## Crystals of three elements: volume per atom and density

For 9 crystals of three elements, the volume per atom and density were calculated with MACE-MPA-0 using MACE. The results are collected in the following table. The mean atomic mass listed in the table is not a calculated result. It follows directly from the chemical formula.

| crystal | structure | mean atomic mass (u) | volume per atom (Å³) | density (g/cm³) |
|---|---|---|---|---|
| Ti3GeO8 | Cmmm | 29 | 10.429 | 4.567 |
| Nb4CN3 | P-6m2 | 53 | 11.071 | 7.981 |
| NaTaO3 | R3c | 50 | 12.253 | 6.829 |
| VIn3O6 | R3 | 49 | 12.465 | 6.546 |
| TiBiO3 | R-3c | 61 | 12.528 | 8.081 |
| YNbO4 | P2_1 | 41 | 12.534 | 5.428 |
| KAuO2 | P-3m1 | 67 | 15.726 | 7.077 |
| ZrWSi | Ima2 | 101 | 16.494 | 10.173 |
| Si2Ge3Pb | P3m1 | 80 | 24.738 | 5.384 |

In most cases, a crystal with a larger volume per atom also has a higher mean atomic mass. The tendency does not hold for YNbO4 and Nb4CN3. Although the volume per atom of YNbO4 is larger (12.534 Å³, compared with 11.071 Å³), its mean atomic mass of 41 u is lower than the 53 u of Nb4CN3. Taking the 6 crystals that contain oxygen as a group gives a mean volume per atom of 12.656 Å³, compared with 17.434 Å³ for the rest of the table.